Each of the 10 point defects in crystals that contain indium below was calculated with PBEsol in VASP, and the table gives the resulting maximum shift of a host atom, maximum gap near the Fermi level and outward shift of the neighbours.

| crystal | crystal structure | defect | max. shift of a host atom (Å) | max. gap near the Fermi level (eV) | mean outward shift of neighbours (Å) |
|---|---|---|---|---|---|
| GaIn3N4 | P3m1 | N vacancy (site 4 of 4), cell of 31 atoms | 0.082 | 0.806 | -0.07 |
| GaIn2As3 | I-4m2 | As-on-Ga antisite, cell of 30 atoms | 0.124 | 0.444 | 0.12 |
| ScInN2 | P-3m1 | N vacancy (next to 6 Sc), cell of 35 atoms | 0.107 | 0.417 | 0.10 |
| Al2GaInO6 | R3 | Ga-on-In antisite, cell of 40 atoms | 0.156 | 3.127 | -0.11 |
| Al5InAs6 | Cm | Al vacancy (site 4 of 5), cell of 35 atoms | 0.504 | 1.099 | -0.25 |
| Al3In2As5 | R3m | In vacancy (site 2 of 2), cell of 29 atoms | 0.459 | 0.320 | -0.40 |
| Al2In3SbP4 | Cm | In vacancy (next to 4 P), cell of 29 atoms | 0.318 | 0.523 | -0.25 |
| AlGa2In3N6 | P3m1 | N vacancy (site 4 of 6), cell of 35 atoms | 0.367 | 0.629 | 0.06 |
| AlGaIn2P4 | R3m | Ga-on-Al antisite, cell of 32 atoms | 0.002 | 0.797 | 0.00 |
| AlGaIn2O6 | Cm | O vacancy (next to 3 In), cell of 29 atoms | 0.432 | 1.905 | -0.31 |

As a tendency, the crystals with the larger outward shifts of the neighbours are those with the smaller maximum shifts of a host atom, with some exceptions. The As-on-Ga antisite in GaIn2As3 and the Ga-on-Al antisite in AlGaIn2P4 go the other way. Although the outward shift of the neighbours of the As-on-Ga antisite in GaIn2As3 is larger (0.12 Å versus 0.00 Å), its maximum shift of a host atom of 0.124 Å is larger than the 0.002 Å found for the Ga-on-Al antisite in AlGaIn2P4. The 7 crystals that contain aluminium have a mean maximum shift of a host atom of 0.320 Å, the others one of 0.104 Å.